**Crystals of space group Cmmm: Fermi velocity and density of states near the Fermi level**

The table below lists the Fermi velocity and density of states near the Fermi level of 8 crystals of space group Cmmm, calculated with WC in SIESTA. Before these calculations, the structures had been relaxed with a different method, PBEsol. The mean atomic mass column needs no calculation of the crystal. The formula fixes it.

| crystal | mean Fermi velocity (×10⁵ m/s) | DOS within 0.2 eV of the Fermi level (states/eV per atom) | mean atomic mass (u) |
|---|---|---|---|
| FeCo | 3.7 | 0.842 | 57 |
| CoNi2Pt | 2.5 | 1.360 | 93 |
| FeNi2Pt | 2.8 | 1.029 | 92 |
| Ni3Cu | 2.3 | 1.318 | 60 |
| TiSi | 4.4 | 0.533 | 38 |
| MnMo | 4.3 | 0.965 | 75 |
| WMo3 | 7.3 | 0.601 | 118 |
| TiNbSi2 | 4.3 | 0.529 | 49 |

Compare the density of states near the Fermi level and Fermi velocity columns: a higher density of states near the Fermi level tends to go with a lower Fermi velocity. An exception is WMo3: its density of states near the Fermi level is higher than that of TiNbSi2 (0.601 states/eV per atom against 0.529 states/eV per atom), yet its Fermi velocity is higher (7.3 ×10⁵ m/s against 4.3 ×10⁵ m/s). Among these crystals, TiNbSi2 has the lowest density of states near the Fermi level (0.529 states/eV per atom) and CoNi2Pt the highest (1.360 states/eV per atom).